Included here are 10 crystals that contain zinc, each with its minimum direct gap, effective electron mass and effective hole mass. The calculations were carried out in VASP 6.6.1 at the PBEsol level.

\begin{tabular}{lrrrr}
\hline
crystal & structure & minimum direct gap (eV) & electron mass (mₑ) & hole mass (mₑ) \\
\hline
Zn2SiSnP4 & I-4 & 1.4 & 0.39 & 0.224 \\
ZnBe3SeS3 & R3m & 2.6 & 0.38 & 0.427 \\
ZnSiO3 & R3c & 3.7 & 0.32 & 1.998 \\
Mg2Zn3O5 & I-4m2 & 1.3 & 0.23 & 0.888 \\
Zn2Be2Te3S & Cm & 1.3 & 0.23 & 0.265 \\
CaZn3O4 & R3m & 1.0 & 0.21 & 0.995 \\
MgZnCdO3 & P-3m1 & 0.9 & 0.20 & 1.154 \\
ZnAl2SnN4 & Pm & 0.8 & 0.17 & 0.493 \\
Zn2Cd2Te3S & Cm & 0.5 & 0.08 & 0.159 \\
ZnCd2Se3 & I-4m2 & 0.6 & 0.06 & 0.157 \\
\hline
\end{tabular}

The largest effective electron mass in the table belongs to Zn2SiSnP4 (0.39 mₑ), and the smallest to ZnCd2Se3 (0.06 mₑ). Crystals with a larger minimum direct gap generally also have a larger effective electron mass, although the pattern is not without exceptions. The trend does not hold for ZnSiO3 and Zn2SiSnP4. Although ZnSiO3 has the larger minimum direct gap of the two (3.7 eV versus 1.4 eV), its effective electron mass of 0.32 mₑ is smaller than that of Zn2SiSnP4 (0.39 mₑ). Averaged over the 3 entries that contain cadmium, the effective electron mass is 0.11 mₑ, compared with 0.28 mₑ for the rest.